# Table of mean nearest-neighbour distance and Poisson's ratio for crystals of two elements

The table lists 12 crystals of two elements with their mean nearest-neighbour distance and Poisson's ratio. All values were calculated with EAM in LAMMPS.

```
crystal  structure  mean nearest-neighbour distance (Å)  Poisson's ratio
W3Mo5         P2/m                                2.727           0.3042
WMo3          C2/m                                2.728           0.3052
Ta2Mo         Fmmm                                2.791           0.3328
TiMo6         Fmmm                                2.719           0.3012
Ni3Pd         Imm2                                2.545           0.3298
Co3Ag       I4/mmm                                2.631           0.3671
TaW7          Pm-3                                2.627           0.2896
Al4Pt       I4/mmm                                2.791           0.3300
Ti2W5         C2/m                                2.729           0.2810
TaNi3       I4/mmm                                2.545           0.3253
CoCu5         C2/m                                2.539           0.3240
CuAg          R-3m                                2.743           0.3637
```

The Poisson's ratio does not follow the mean nearest-neighbour distance in any clear way here. Co3Ag and TaW7 have nearly the same mean nearest-neighbour distance: 2.631 Å and 2.627 Å. Their Poisson's ratio differs clearly, 0.3671 against 0.2896.